The following table holds calculated electron affinity and band gap for 13 sheets that contain oxygen. We run all calculations with r2SCAN+D3(BJ) in the unnamed plane-wave code.

| crystal | form | electron affinity (eV) | band gap (eV) |
|---|---|---|---|
| CdMoTeO6 | 2 layers | 4.8 | 3.5 |
| ZnH2O2 | 4 layers | 0.9 | 3.0 |
| AgNO2 | 3 layers | 5.4 | 1.1 |
| NbI2O | single layer | 4.3 | 1.2 |
| GaHO2 | single layer | 2.6 | 3.4 |
| LiHO | 3 layers | 0.6 | 4.6 |
| WMoO4 | 2 layers | 5.5 | 1.0 |
| AlHO2 | single layer | 0.9 | 5.1 |
| Au2SO4 | 2 layers | 4.1 | 1.7 |
| LaYI2O2 | single layer | 2.6 | 4.1 |
| CaCl2O4 | single layer | 1.6 | 3.5 |
| V2O5 | single layer | 6.7 | 2.5 |
| MgMn2O8 | 3 layers | 6.8 | 1.9 |

Of all crystals in the table, AlHO2 has the largest band gap (5.1 eV) and WMoO4 the smallest (1.0 eV). As a rule, where the electron affinity is larger, the band gap is smaller. The tendency does not hold for LaYI2O2 and ZnH2O2. With 2.6 eV against 0.9 eV, LaYI2O2 has the larger electron affinity, yet its band gap (4.1 eV) is larger than that of ZnH2O2 (3.0 eV). The 4 crystals that contain hydrogen have a mean band gap of 4.0 eV, the others one of 2.3 eV.